We calculate Poisson's ratio, minimum optical phonon frequency and elastic constant C12 for 17 crystals that contain silicon with MACE-MPA-0+D3(BJ), running MACE, and list the results below.

| crystal | structure | Poisson's ratio | min. optical phonon at Γ (cm⁻¹) | C12 (GPa) |
|---|---|---|---|---|
| Si3As2O9 | P6_3/m | 0.19 | 64 | 3.8 |
| SiGe5N8 | R-3m | 0.19 | 163 | 99.6 |
| Mg2SiGeO6 | R3 | 0.25 | 237 | 135.3 |
| TiSiO4 | I4_1md | 0.27 | 154 | 38.6 |
| Si3Ge3N8 | R3 | 0.27 | 168 | 145.1 |
| Zr3Si3N8 | R3 | 0.29 | 123 | 96.8 |
| TiNiSi | half-Heusler | 0.30 | 257 | 118.3 |
| Mg4HfSiO8 | F-43m | 0.30 | 145 | 115.4 |
| Si3Ge6SnPb2 | P31m | 0.31 | 59 | 41.3 |
| Hf5SiN8 | R-3m | 0.32 | 51 | 180.4 |
| YNbSi2O8 | I-4m2 | 0.32 | 115 | 66.7 |
| SiCO4 | F-43m | 0.33 | -209 | 159.5 |
| LaNbSi2O8 | I-4m2 | 0.35 | 87 | 50.1 |
| Cd2SiSnO6 | R3 | 0.35 | 108 | 139.1 |
| SiGeSn2O8 | I-4 | 0.37 | 100 | 208.0 |
| Au2HgSiTe4 | I-42m | 0.42 | 14 | 49.2 |
| SnSiO4 | P-3m1 | 0.44 | -239 | 65.1 |

In this table the elastic constant C12 and the Poisson's ratio show no clear relation. Among these crystals, SiGeSn2O8 shows the highest elastic constant C12 (208.0 GPa), while Si3As2O9 shows the lowest (3.8 GPa).

Any negative frequency in this table marks an imaginary mode, and an imaginary mode tells us the structure is not stable in this form.